**Crystals that contain arsenic: longitudinal speed of sound, mean nearest-neighbour distance and elastic constant C13**

All values in the table below are results of calculations with r2SCAN+rVV10 in VASP. They give the longitudinal speed of sound, mean nearest-neighbour distance and elastic constant C13 of 12 crystals that contain arsenic.

| crystal | longitudinal speed of sound (km/s) | mean nearest-neighbour distance (Å) | C13 (GPa) |
|---|---|---|---|
| Al3As2P (I-4m2) | 6.625 | 2.41 | 62 |
| Ga3AsP2 (P3m1) | 5.858 | 2.37 | 39 |
| In3AsP2 (P3m1) | 4.683 | 2.56 | 39 |
| AlGa2SbAs2 (P3m1) | 4.917 | 2.48 | 33 |
| PbAs2O6 (P-31m) | 5.765 | 1.92 | 74 |
| Al3AsP2 (P3m1) | 7.328 | 2.38 | 44 |
| NiAs2O6 (P-31m) | 7.420 | 1.86 | 85 |
| BAsO4 (I-4) | 5.700 | 1.51 | 54 |
| Ga3As2P (I-4m2) | 5.423 | 2.41 | 55 |
| Al3SbAs2 (I-4m2) | 5.593 | 2.50 | 52 |
| In3As2P (I-4m2) | 4.411 | 2.60 | 50 |
| InAs (wurtzite) | 4.171 | 2.63 | 32 |

A higher longitudinal speed of sound goes, as a rule, with a smaller mean nearest-neighbour distance. A counterexample is provided by Al3AsP2 and BAsO4. The longitudinal speed of sound is 7.328 km/s for Al3AsP2 and 5.700 km/s for BAsO4, so that of Al3AsP2 is higher. The mean nearest-neighbour distance is 2.38 Å for Al3AsP2 and 1.51 Å for BAsO4, so that of Al3AsP2 is larger. For Al3As2P 6.625 km/s, Ga3As2P 5.423 km/s, In3As2P 4.411 km/s, in which one element moves down its group, each step brings a decrease in longitudinal speed of sound. Of the crystals listed, 3 contain indium. Their mean longitudinal speed of sound is 4.422 km/s, while that of the others is 6.070 km/s.